### Debye temperature and shear modulus: results for crystals of space group P2/c

Here are the calculated Debye temperature and shear modulus of 10 crystals of space group P2/c. Method: SevenNet-l3i5, run in SevenNet. The mean atomic mass is not a calculated result. It follows from the formula.

| crystal | elastic Debye temperature (K) | mean atomic mass (u) | shear modulus (GPa) |
|---|---|---|---|
| TiTaV2C4 | 691.97 | 47.3 | 159.96 |
| NbAlO4 | 570.00 | 30.6 | 67.67 |
| Ta3NbC4 | 525.70 | 85.5 | 158.63 |
| AlGaCu2O4 | 506.11 | 36.0 | 62.25 |
| NbGaO4 | 497.59 | 37.8 | 62.17 |
| YNbO4 | 474.29 | 41.0 | 59.13 |
| SnSiO3 | 420.29 | 39.0 | 43.61 |
| GaInAg2O4 | 308.09 | 58.0 | 33.73 |
| TaNb2In | 237.12 | 120.4 | 36.78 |
| Pb4SeS3 | 194.52 | 125.5 | 23.53 |

Crystals with a higher shear modulus mostly have a higher Debye temperature as well. Ta3NbC4 is an exception. Its shear modulus is higher than that of NbAlO4 (158.63 GPa against 67.67 GPa), but its Debye temperature is lower (525.70 K against 570.00 K).